The table below lists the calculated density, formation energy and mean nearest-neighbour distance of 14 crystals of space group Imma that contain tellurium, obtained with r2SCAN in VASP. The mean atomic mass in the table requires no calculation, since it follows from the formula.

| crystal | density (g/cm³) | mean atomic mass (u) | formation energy (eV/atom) | mean nearest-neighbour distance (Å) |
|---|---|---|---|---|
| LiPTeO6 | 4.2 | 29 | -1.63 | 1.7891 |
| LiBiTeO6 | 5.3 | 49 | -1.14 | 2.0061 |
| In2TeN | 5.4 | 93 | 0.24 | 2.4090 |
| In2PTe | 5.8 | 97 | -0.12 | 2.7639 |
| NbSbTe4 | 6.1 | 121 | -0.28 | 2.8405 |
| HfSnTe2S2 | 6.1 | 103 | -0.75 | 2.6666 |
| NbInTe4 | 6.2 | 120 | -0.34 | 2.8361 |
| GeSnTe2 | 6.3 | 112 | -0.11 | 3.0548 |
| NbBiTe4 | 6.5 | 135 | -0.30 | 2.8619 |
| HfSnTe4 | 6.7 | 135 | -0.53 | 2.9039 |
| WSnTe4 | 6.9 | 135 | -0.02 | 2.7690 |
| Cd3SnTe4 | 6.9 | 121 | -0.37 | 3.0357 |
| MgHgTe2 | 7.1 | 120 | -0.47 | 2.8853 |
| CdPb3Te4 | 7.8 | 156 | -0.47 | 3.0978 |

The largest mean nearest-neighbour distance in the table belongs to CdPb3Te4 (3.0978 Å), and the smallest to LiPTeO6 (1.7891 Å). Looking down the table, the crystals with a larger mean nearest-neighbour distance mostly show a higher density as well. Not every crystal follows this pattern. Compare GeSnTe2 and WSnTe4, whose mean nearest-neighbour distance values are 3.0548 Å and 2.7690 Å, respectively. Although the mean nearest-neighbour distance of GeSnTe2 is larger, its density (6.3 g/cm³) is lower than that of WSnTe4 (6.9 g/cm³). Compare GeSnTe2 (mean nearest-neighbour distance 3.0548 Å, density 6.3 g/cm³) with CdPb3Te4 (mean nearest-neighbour distance 3.0978 Å, density 7.8 g/cm³): nearly equal in mean nearest-neighbour distance, yet clearly apart in density.